## Computed maximum atomic spin moment and maximum gap near the Fermi level for a set of point defects in crystals that contain chlorine

Listed in the table are the maximum atomic spin moment and maximum gap near the Fermi level of 7 point defects in crystals that contain chlorine, computed with WC using the SIESTA code. Keep in mind that a different method, PBEsol, was used to relax the crystal structures before these calculations were done.

```
crystal   crystal structure                                                             defect  max. spin moment of an atom (μB)  max. gap near the Fermi level (eV)
LuInAsCl                  –                                Cl vacancy, sheet, cell of 35 atoms                               0.2                               0.950
RbKTiCl6              F-43m                                          V-doped, cell of 36 atoms                               1.0                               1.118
BaCl2                  Pnma                                                           6.25% Te                               0.7                               3.243
CsCl              rock salt                                         Te-doped, cell of 32 atoms                               0.8                               3.545
Mg3H2Cl4             I4/mmm                         Mg vacancy (4-fold site), cell of 35 atoms                               0.1                               3.699
LiCl                   R-3m  Pb-doped, +1% biaxial strain in the (111) plane, cell of 32 atoms                               0.5                               3.959
Li2BrCl                Imma                                          S-doped, cell of 32 atoms                               0.7                               4.382
```

In this table the maximum atomic spin moment and the maximum gap near the Fermi level show no clear relation to each other. Of all the crystals in the table, S-doped Li2BrCl has the largest maximum gap near the Fermi level, at 4.382 eV, and the Cl vacancy in LuInAsCl the smallest maximum gap near the Fermi level, at 0.950 eV.